### Calculated volume per atom, density of states near the Fermi level and density of crystals of three elements

Below are the volume per atom, density of states near the Fermi level and density of 16 crystals of three elements. All values were calculated with PBE in VASP.

| crystal | volume per atom (Å³) | DOS within 0.2 eV of the Fermi level (states/eV per atom) | density (g/cm³) |
|---|---|---|---|
| Ga3AsN2 (P3m1) | 15.3 | 0.13 | 5.643 |
| Pd2Pt4Si3 (Amm2) | 14.7 | 0.23 | 13.507 |
| SrSi2Sn2 (P-3m1) | 27.3 | 0.26 | 4.629 |
| Ga2Ge2Te5 (Cm) | 28.9 | 0.30 | 5.899 |
| TaNb3C4 (R-3m) | 11.3 | 0.38 | 9.364 |
| Al2NiCu (P-6m2) | 13.2 | 0.39 | 5.548 |
| Zr2Ti3N5 (C2/m) | 10.7 | 0.42 | 6.145 |
| Pt7SiGe (P3m1) | 15.7 | 0.50 | 17.251 |
| LiAgF3 (R3c) | 13.2 | 0.50 | 4.320 |
| TaWC2 (P3m1) | 13.5 | 0.59 | 11.934 |
| Fe3Ni2Pt (C2/m) | 12.2 | 0.62 | 10.858 |
| Ta2IrW (P4/mmm) | 16.7 | 0.64 | 18.343 |
| Mn4FeNi5 (P4/mmm) | 12.3 | 0.71 | 7.700 |
| GdCo2Ge2 (I4/mmm) | 16.1 | 0.74 | 8.667 |
| Zr2Rh3Mo (R-3m) | 17.0 | 0.90 | 9.534 |
| YRuBi (half-Heusler) | 24.7 | 1.31 | 8.943 |

No clear relation between density of states near the Fermi level and volume per atom showed up in this table. Of all entries, the volume per atom was largest for Ga2Ge2Te5 (28.9 Å³) and smallest for Zr2Ti3N5 (10.7 Å³).